# Longitudinal speed of sound, maximum zone-centre phonon frequency without LO shift and transverse speed of sound in a set of crystals that contain tellurium

The table below gives the longitudinal speed of sound, maximum zone-centre phonon frequency without LO shift and transverse speed of sound of 11 crystals that contain tellurium, calculated with Stillinger-Weber in LAMMPS.

| crystal | structure | longitudinal speed of sound (km/s) | max. phonon at Γ, no LO shift (cm⁻¹) | transverse speed of sound (km/s) |
|---|---|---|---|---|
| Zn2TeS | P-4m2 | 5.2 | 423 | 2.609 |
| HgCdTe2 | P3m1 | 3.1 | 198 | 1.566 |
| Zn2TeSe | I-42d | 4.6 | 318 | 2.418 |
| Cd4TeSeS2 | Pm | 4.2 | 355 | 2.401 |
| Cd2TeS | R3m | 3.9 | 347 | 2.186 |
| Zn4Cd2Te3S3 | Cm | 4.6 | 426 | 2.405 |
| Hg2TeSe | P3m1 | 2.9 | 206 | 1.401 |
| Hg3TeSe2 | P6_3mc | 2.9 | 210 | 1.418 |
| Cd4Te3S | Pmm2 | 3.7 | 346 | 2.002 |
| ZnHg3TeSe2S | Amm2 | 3.3 | 393 | 1.627 |
| Zn3TeS2 | P3m1 | 5.7 | 445 | 2.805 |

On the whole, the longitudinal speed of sound and the maximum zone-centre phonon frequency without LO shift rise together: a higher longitudinal speed of sound mostly goes with a higher maximum zone-centre phonon frequency without LO shift. Compare Zn2TeSe with ZnHg3TeSe2S: the longitudinal speed of sound is 4.6 km/s for Zn2TeSe and 3.3 km/s for ZnHg3TeSe2S, so Zn2TeSe has the higher longitudinal speed of sound. Its maximum zone-centre phonon frequency without LO shift, however, is lower, 318 cm⁻¹ against 393 cm⁻¹. The 7 crystals that contain sulfur have a mean maximum zone-centre phonon frequency without LO shift of 391 cm⁻¹, while the others have a mean of 233 cm⁻¹.